The table below lists the mean nearest-neighbour distance, density and formation energy of 12 crystals of four elements, all calculated with MACE-MPA-0 in MACE.

| crystal | mean nearest-neighbour distance (Å) | density (g/cm³) | formation energy (eV/atom) |
|---|---|---|---|
| TaW2CN2 (Amm2) | 2.1819 | 15.81 | −0.41 |
| HfTi2CN2 (I4/mmm) | 2.1463 | 8.22 | −1.49 |
| La4Mn3FeSi4 (Pmm2) | 2.6056 | 5.92 | −0.55 |
| Sr2LaTiO6 (Fm-3m) | 2.2045 | 4.89 | −2.93 |
| Co2GeSeS2 (P2_1) | 2.2940 | 6.24 | −0.35 |
| ScAlCu2O4 (P-6m2) | 1.9020 | 4.66 | −2.29 |
| Sr8Au5Pt3As8 (Amm2) | 2.7864 | 8.01 | −0.97 |
| NbWCN (R3m) | 2.1708 | 11.65 | −0.44 |
| Ba2YNbO6 (Fm-3m) | 2.2491 | 5.85 | −3.19 |
| Sc4Pd3PtSb4 (P-43m) | 2.7453 | 7.59 | −1.07 |
| BaSr2Ti3O9 (P4/mmm) | 2.1393 | 5.30 | −3.27 |
| Ti4CoIr3Sb4 (P-43m) | 2.5996 | 9.59 | −0.70 |

If you sort by formation energy, you will see the density climb along with it for most of the crystals, though not for every one. An exception to watch for is La4Mn3FeSi4. Its formation energy of −0.55 eV/atom is above the −1.49 eV/atom of HfTi2CN2, and still its density (5.92 g/cm³) is lower than that of HfTi2CN2 (8.22 g/cm³).

No crystal in the table has a formation energy above that of Co2GeSeS2 (−0.35 eV/atom) or below that of BaSr2Ti3O9 (−3.27 eV/atom). For the 4 entries that contain oxygen, the mean formation energy comes to −2.92 eV/atom. For all other entries it is −0.75 eV/atom.